Table of density and mean nearest-neighbour distance for crystals that contain nitrogen

The table lists the density and mean nearest-neighbour distance of 17 crystals that contain nitrogen, calculated with PET-OMAD-S in UPET. The mean atomic mass requires no calculation of the crystal. It follows from the formula alone.

```
crystal          structure  mean atomic mass (u)  density (g/cm³)  mean nearest-neighbour distance (Å)
In5BN6                P3m1                    56              6.6                                 2.01
NaN3                  R-3m                    16              1.8                                 1.51
LiMgN         half-Heusler                    15              2.4                                 2.15
HfMoN2                C2/m                    76             11.6                                 2.18
Sc5In2N7              C2/m                    39              5.7                                 2.23
ZrSi2Ge2SnN8            Pm                    37              4.7                                 1.82
AlGa2BN4                Cm                    29              5.0                                 1.74
Ge3N4               P6_3/m                    39              5.3                                 1.84
NbWCN                  R3m                    76             11.9                                 2.15
In2AsN                P3m1                    80              6.2                                 2.29
ZrMoN2               P-3m1                    54              8.2                                 2.20
Zr4Al2CN             P-3m1                    56              5.6                                 2.44
ScAlInN3              Imm2                    38              5.9                                 2.12
Mg2SiSnN4               Pm                    31              4.2                                 1.87
Al2GaInN4             Amm2                    37              5.1                                 1.93
AlIn5Sb4N2              Pm                    93              6.0                                 2.38
YGaBN3                P3m1                    35              5.1                                 1.81
```

On the whole, a larger mean nearest-neighbour distance goes with a higher mean atomic mass. LiMgN and ZrSi2Ge2SnN8 go against this tendency: LiMgN has the larger mean nearest-neighbour distance of the two (2.15 Å against 1.82 Å), yet its mean atomic mass, 15 u, is lower than that of ZrSi2Ge2SnN8, 37 u.